Calculated band gap, mean nearest-neighbour distance and density of crystals of space group P1

For 11 crystals of space group P1, the band gap, mean nearest-neighbour distance and density were calculated with LDA. The calculations were run in CP2K 2026.2, and the results are collected in the table below.

```
crystal         band gap (eV)  mean nearest-neighbour distance (Å)  density (g/cm³)
ScAl6Ga3In2P12            1.5                                 2.36             3.34
Si6GeSnC4                 0.0                                 1.98             4.27
ScTiInSiO7                3.4                                 1.77             4.31
AlGa2InSb3P               0.0                                 2.52             5.17
In10SbAs6P3               0.0                                 2.58             5.50
Si3Ge5SnPb                0.4                                 2.42             5.53
Ga2In4Sb3AsP2             0.0                                 2.50             5.55
Cd2GeSnAs4                0.0                                 2.49             5.71
GaIn3Te3S                 0.0                                 2.84             6.66
MgZnCdHg3Te6              0.2                                 2.71             6.69
GaIn3Te3Se                0.0                                 2.90             6.86
```

The mean nearest-neighbour distance and the density tend to increase together. The tendency does not hold for In10SbAs6P3 and Cd2GeSnAs4. Of the two, In10SbAs6P3 has the larger mean nearest-neighbour distance, at 2.58 Å compared with 2.49 Å. Its density, however, is lower: 5.50 g/cm³ compared with 5.71 g/cm³. The mean nearest-neighbour distance ranges from 1.77 Å for ScTiInSiO7 to 2.90 Å for GaIn3Te3Se. With LDA, calculated band gaps are usually smaller than the measured values.